The table below gathers 11 crystals of space group R-3m that contain tellurium and gives their maximum zone-centre phonon frequency without LO shift, bulk modulus and formation energy, all calculated with PET-OMAD-S in UPET.

| crystal | max. phonon at Γ, no LO shift (cm⁻¹) | bulk modulus (GPa) | formation energy (eV/atom) |
|---|---|---|---|
| KYTe2 | 182.5 | 29.03 | −1.40 |
| In2TeS | 144.3 | 52.30 | −0.35 |
| In2TeC | 275.3 | 80.21 | 0.61 |
| LiBiTe2 | 212.0 | 30.73 | −0.52 |
| CdPb3Te4 | 117.9 | 42.56 | −0.34 |
| LiGaTe2 | 276.0 | 37.43 | −0.47 |
| Zn2TeSe | 150.2 | 63.91 | −0.28 |
| Cd4TeS3 | 249.0 | 71.18 | −0.45 |
| AlCuTe2 | 245.4 | 75.36 | −0.14 |
| Sn4TeS3 | 217.3 | 53.09 | −0.41 |
| CdPbTe2 | 123.1 | 45.59 | −0.32 |

There is a general trend linking the two properties. Crystals whose bulk modulus is higher mostly have a formation energy that is higher too. The comparison between Cd4TeS3 and CdPbTe2 breaks the pattern. The bulk modulus is 71.18 GPa for Cd4TeS3 and 45.59 GPa for CdPbTe2, but the formation energy of Cd4TeS3, −0.45 eV/atom, is lower than the −0.32 eV/atom found for CdPbTe2. The highest bulk modulus in the table belongs to In2TeC, at 80.21 GPa, while KYTe2 sits at the other end with 29.03 GPa.